## Overview of density of states near the Fermi level and work function for films that contain sulfur

The table below gives the density of states near the Fermi level and work function of 12 films that contain sulfur, all calculated with PBE in CP2K. The structures had already been relaxed with PBEsol before any of these calculations.

| crystal | crystal structure | film | DOS within 0.2 eV of the Fermi level (states/eV per atom) | work function (eV) |
|---|---|---|---|---|
| LuS(001) | rock salt | 8.0 Å | 0.299 | 2.3 |
| Ti2GaSeS2(100) | C2 | 7.1 Å | 0.646 | 3.8 |
| Ta2CS(11-20) | R-3m | 4.9 Å | 0.519 | 4.0 |
| Hf3As2S3(10-10) | P-62m | 18.5 Å | 0.140 | 4.3 |
| LiTiS2(10-10) | P-3m1 | 11.7 Å | 0.370 | 4.6 |
| TaReTe2S2(110) | Imm2 | 10.2 Å | 0.464 | 4.7 |
| Pt3Se4S2(010) | C2/m | 3.7 Å | 0.370 | 5.0 |
| Pt2TeSe2S(010) | Cm | 5.7 Å | 0.409 | 5.2 |
| NbS2(110) | rutile | 8.5 Å | 0.671 | 5.2 |
| LiNiSeS(11-20) | P3m1 | 3.5 Å | 0.626 | 5.5 |
| Ge3Sn3S4O8(010) | – | 7 Å, S at the surface | 0.060 | 5.6 |
| CdCuS2(11-20) | P3m1 | 3.8 Å | 0.521 | 5.9 |

There is no obvious link between the density of states near the Fermi level and the work function here. The work function is largest for CdCuS2(11-20), at 5.9 eV, and smallest for LuS(001), at 2.3 eV.